Calculated band gap, volume per atom and density of crystals of space group C2/c

Set: 12 crystals of space group C2/c. Quantities: band gap, volume per atom and density. Source: PBE calculations in the unnamed code. With PBE, calculated band gaps usually come out below the measured ones.

| crystal | band gap (eV) | volume per atom (Å³) | density (g/cm³) |
|---|---|---|---|
| Hf4Ta2In5 | 0.00 | 21.78 | 11.4 |
| Ru2O3 | 0.00 | 10.62 | 7.8 |
| Co4B3 | 0.00 | 8.29 | 7.7 |
| TiNb2N3 | 0.00 | 10.41 | 7.3 |
| NaBiO2 | 1.22 | 16.14 | 6.8 |
| RbBiO2 | 2.16 | 22.92 | 5.9 |
| CsBiO2 | 2.37 | 26.26 | 5.9 |
| KBiO2 | 1.90 | 20.34 | 5.7 |
| TiSiGe | 0.00 | 15.15 | 5.4 |
| AuAsO3 | 1.34 | 21.57 | 4.9 |
| AgAsO3 | 0.80 | 15.86 | 4.8 |
| FeHO2 | 0.42 | 8.90 | 4.1 |

One element changes down a group: NaBiO2 1.22 eV, KBiO2 1.90 eV, RbBiO2 2.16 eV, CsBiO2 2.37 eV. The band gap rises at each step. A larger band gap usually goes with a larger volume per atom in this table.

Not all pairs follow the trend. AgAsO3 has a larger band gap than Hf4Ta2In5 (0.80 eV vs. 0.00 eV). Its volume per atom is smaller, though: 15.86 Å³ vs. 21.78 Å³. One more exception concerns FeHO2 and TiSiGe. The band gap is 0.42 eV for FeHO2 and 0.00 eV for TiSiGe, so it is larger for FeHO2. The volume per atom is 8.90 Å³ for FeHO2 and 15.15 Å³ for TiSiGe. So FeHO2 has the smaller volume per atom here as well. Mean band gap: 1.91 eV for the 4 crystals that contain bismuth, 0.32 eV for the others.